**Crystals that contain caesium: shear modulus and density**

For 9 crystals that contain caesium, the shear modulus and density were calculated with PET-OMat-S using UPET. The results are given below.

| crystal | structure | shear modulus (GPa) | density (g/cm³) |
|---|---|---|---|
| Cs2InAgBr6 | Fm-3m | 8.6 | 4.56 |
| CsLaS2 | R-3m | 19.8 | 4.22 |
| CsTi2P2 | I4/mmm | 15.1 | 3.56 |
| CsSnCl3 | cubic perovskite | 9.3 | 3.32 |
| CsLaCl4 | R-3m | 9.0 | 3.30 |
| Cs4PBr | R-3m | 3.5 | 3.27 |
| Cs3RbGa4S8 | C2 | 6.0 | 3.26 |
| Cs3K9In2As6 | Pm | 5.3 | 3.25 |
| Cs2Rb2PCl | R-3m | 4.8 | 2.86 |

Of the crystals listed, Cs2InAgBr6 has the highest density (4.56 g/cm³) and Cs2Rb2PCl the lowest density (2.86 g/cm³). The shear modulus and the density generally rise together across the table. CsTi2P2 and Cs2InAgBr6 run against this tendency: CsTi2P2 has the higher shear modulus (15.1 GPa against 8.6 GPa), yet its density is lower (3.56 g/cm³ against 4.56 g/cm³). Averaged over the 3 crystals that contain chlorine, the density is 3.16 g/cm³, against 3.69 g/cm³ for the rest.